Below you will find 10 point defects in crystals that contain gallium, each with its gap between filled and empty levels and change in volume per atom as calculated in the unnamed code with HSE06.

| crystal | crystal structure | defect | gap between filled and empty levels (eV) | change in volume (%) |
|---|---|---|---|---|
| Mg2GaCuSe4 | I-42m | Cl-doped, cell of 40 atoms | 0.7 | 1.124 |
| AgGaS2 | I-42d | 10% In | 2.1 | 1.317 |
| ZnGa2S4 | P-42m | Cd-doped, cell of 28 atoms | 3.0 | 2.162 |
| GaHgSbTe | R3m | 12.5% Se | 0.2 | -0.755 |
| Ga4CdBi4S | Cm | Zn-doped, cell of 30 atoms | 0.0 | -0.301 |
| LaGaSe2O | Pca2_1 | Zn-doped, cell of 40 atoms | 0.0 | -0.562 |
| GaP | zinc blende | 6.25% Bi | 1.8 | 2.799 |
| AlGaPN | Pmn2_1 | 12.5% Mn | 0.4 | -0.402 |
| YGaO3 | P6_3cm | Zn-doped, cell of 30 atoms | 1.1 | 0.555 |
| GaSb | zinc blende | 6.25% Ag | 0.0 | 0.307 |

Of the crystals in the table, GaP with 6.25% Bi has the largest change in volume per atom (2.799 %) and GaHgSbTe with 12.5% Se the smallest change in volume per atom (-0.755 %). On the whole, the change in volume per atom goes up with the gap between filled and empty levels: where the gap between filled and empty levels is larger, the change in volume per atom is mostly larger too. The tendency does not hold for GaHgSbTe with 12.5% Se and Zn-doped Ga4CdBi4S. Although GaHgSbTe with 12.5% Se has a larger gap between filled and empty levels (0.2 eV against 0.0 eV), its change in volume per atom (-0.755 %) is smaller than that of Zn-doped Ga4CdBi4S (-0.301 %).